# Distance to the site's neighbours and change in volume per atom for a set of point defects in crystals that contain sulfur

We consider here 14 point defects in crystals that contain sulfur, whose distance to the site's neighbours and change in volume per atom were computed with MACE-MPA-0 in MACE 0.3.16 and are listed in the table that follows.

<table>
<tr><th>crystal</th><th>crystal structure</th><th>defect</th><th>mean distance to neighbours (Å)</th><th>change in volume (%)</th></tr>
<tr><td>TiS</td><td>WC type</td><td>W-doped, cell of 36 atoms</td><td>2.482</td><td>-0.54</td></tr>
<tr><td>CdS</td><td>rock salt</td><td>6.25% Sb</td><td>2.760</td><td>0.78</td></tr>
<tr><td>In2S3</td><td>R-3c</td><td>I-doped, cell of 30 atoms</td><td>3.222</td><td>4.63</td></tr>
<tr><td>Ga2S3</td><td>P6_1</td><td>Ge-doped, cell of 30 atoms</td><td>2.279</td><td>-0.83</td></tr>
<tr><td>Sn4Se3S5</td><td>R3m</td><td>Bi-doped, cell of 24 atoms</td><td>2.905</td><td>3.43</td></tr>
<tr><td>GeSnSeS3</td><td>C2/m</td><td>Br-doped, cell of 24 atoms</td><td>2.887</td><td>2.85</td></tr>
<tr><td>Cd2SeS</td><td>P-4m2</td><td>I-doped, +3% biaxial strain in the (001) plane, cell of 32 atoms</td><td>3.069</td><td>2.20</td></tr>
<tr><td>VCu3S4</td><td>P-43m</td><td>Ti-doped, cell of 32 atoms</td><td>2.287</td><td>0.90</td></tr>
<tr><td>Cu2GeS3</td><td>Imm2</td><td>Cl-doped, cell of 30 atoms</td><td>2.540</td><td>2.40</td></tr>
<tr><td>PtS</td><td>P4_2/mmc</td><td>P-doped, +1.5% biaxial strain in the (001) plane, cell of 32 atoms</td><td>2.321</td><td>0.20</td></tr>
<tr><td>Ag3AsS4</td><td>Pmn2_1</td><td>Br-doped, cell of 32 atoms</td><td>2.805</td><td>2.12</td></tr>
<tr><td>Mg4HgS5</td><td>R3m</td><td>Br-doped, cell of 30 atoms</td><td>2.863</td><td>0.99</td></tr>
<tr><td>Cu2AuAsS4</td><td>P-42m</td><td>P-doped, cell of 32 atoms</td><td>2.109</td><td>-0.34</td></tr>
<tr><td>ZnHgSeS</td><td>R3m</td><td>25% Cl</td><td>2.751</td><td>2.14</td></tr>
</table>

The extremes of change in volume per atom are found in I-doped In2S3 (4.63 %) and Ge-doped Ga2S3 (-0.83 %). There is a general tendency for the change in volume per atom to be larger in those crystals whose distance to the site's neighbours is larger. Compare Br-doped Mg4HgS5 with Cl-doped Cu2GeS3. With 2.863 Å against 2.540 Å, Br-doped Mg4HgS5 has a larger distance to the site's neighbours, yet its change in volume per atom of 0.99 % is smaller than the 2.40 % of Cl-doped Cu2GeS3. The tendency is also broken by W-doped TiS and Ti-doped VCu3S4. Of the two, W-doped TiS has the larger distance to the site's neighbours, 2.482 Å as against 2.287 Å, while its change in volume per atom (-0.54 %) is nonetheless smaller than that of Ti-doped VCu3S4 (0.90 %). If one separates the 4 crystals that contain selenium from the others, the mean change in volume per atom is 2.66 % in the first group and 1.03 % in the second. Although the distance to the site's neighbours of Bi-doped Sn4Se3S5, 2.905 Å, is close to that of Br-doped Mg4HgS5, 2.863 Å, their changes in volume per atom differ markedly, at 3.43 % and 0.99 %.